Calculations with SevenNet 0.13.0 at the SevenNet-l3i5 level have now been completed for 10 point defects in crystals that contain mercury, and the table gives their substitution energy, change in volume per atom and distance to the site's neighbours.

```
crystal       crystal structure                                                                defect  substitution energy (eV)  change in volume (%)  mean distance to neighbours (Å)
Ga2HgS4                     I-4                                            Al-doped, cell of 35 atoms                      -1.9                 -1.65                           2.3101
HgSb2O6                   P-31m                                             P-doped, cell of 27 atoms                      -1.2                 -4.38                           1.7464
CdHg2S3                    P3m1                                            Li-doped, cell of 24 atoms                      -0.6                 -1.53                           2.4712
Cu2HgSnSe4                I-42m                                            In-doped, cell of 40 atoms                      -0.3                 -0.07                           2.6471
Cd3HgTe4                    R3m                                            Se-doped, cell of 32 atoms                      -0.2                 -1.08                           2.7416
Cd2HgS3                    Imm2  In-doped, −0.75% biaxial strain in the (001) plane, cell of 30 atoms                       0.1                 -0.01                           2.5113
Mg2Zn2Hg3Te7                 Cm                                            Ga-doped, cell of 28 atoms                       0.4                  0.65                           2.7281
Hg2SeS                     P3m1                                            Sb-doped, cell of 32 atoms                       0.6                  1.21                           2.7734
GaCuHg2Se4                  I-4                                            Sn-doped, cell of 40 atoms                       0.7                  1.31                           2.6171
CdHgTeSe                    R3m                                            As-doped, cell of 28 atoms                       1.0                 -0.34                           2.6311
```

As a rule, a higher substitution energy goes along with a larger change in volume per atom in this table. For As-doped CdHgTeSe and Ga-doped Mg2Zn2Hg3Te7, things go the other way: As-doped CdHgTeSe leads in substitution energy with 1.0 eV against 0.4 eV, but its change in volume per atom is smaller, at -0.34 % compared with 0.65 %. On average, the change in volume per atom comes to 0.53 % for the 4 crystals that contain selenium, against -1.33 % for the rest. In these results, defects are neutral and energies refer to atoms exchanged with the pure elements.